The following table contains calculated values of the mean nearest-neighbour distance and lattice parameter c for 6 crystals of space group P6_3/mmc that contain chlorine. The calculations were performed in SevenNet with SevenNet-l3i5. The values of mean atomic mass were taken from the formulas and are not outputs of the calculations.

| crystal | mean nearest-neighbour distance (Å) | mean atomic mass (u) | c (Å) |
|---|---|---|---|
| AgCl | 2.61 | 71.66 | 5.92 |
| RbNiCl3 | 2.64 | 50.10 | 5.93 |
| CsMgCl3 | 2.76 | 52.71 | 6.28 |
| Cs3ClO | 3.05 | 90.04 | 7.16 |
| PbClF | 2.72 | 87.22 | 8.37 |
| CaClF | 2.55 | 31.51 | 8.39 |

Of the crystals in the table, CaClF has the largest lattice parameter c, at 8.39 Å, and AgCl has the smallest, at 5.92 Å. No clear relation between lattice parameter c and mean atomic mass is apparent in this table. Despite closely similar values of lattice parameter c (8.37 Å for PbClF, 8.39 Å for CaClF), the mean atomic mass is 87.22 u for PbClF and 31.51 u for CaClF.